Computed volume per atom and lattice parameter c of crystals of space group P-62m that contain copper

For 6 crystals of space group P-62m that contain copper, the volume per atom and lattice parameter c were calculated at the r2SCAN level in GPAW. The results are tabulated below. The mean atomic mass column was taken from the formula, not from the calculations.

\begin{tabular}{lrrr}
\hline
crystal & volume per atom (Å³) & mean atomic mass (u) & c (Å) \\
\hline
Hf3Cu4Ge2 & 15.473 & 104 & 3.990 \\
K5CuSe3 & 35.360 & 55 & 4.858 \\
Hf3Ga2Cu4 & 15.642 & 103 & 3.940 \\
ZrNiCu & 14.797 & 71 & 3.435 \\
Hf3Cu4As2 & 15.434 & 104 & 3.991 \\
Cu2Ge & 13.944 & 67 & 3.877 \\
\hline
\end{tabular}

As a rule, where the volume per atom was larger, the lattice parameter c was larger too. The trend did not hold for Hf3Ga2Cu4 compared with Hf3Cu4As2. Although Hf3Ga2Cu4 had the larger volume per atom (15.642 Å³ versus 15.434 Å³), its lattice parameter c (3.940 Å) was smaller than that of Hf3Cu4As2 (3.991 Å). The lattice parameter c ranged from 3.435 Å for ZrNiCu to 4.858 Å for K5CuSe3.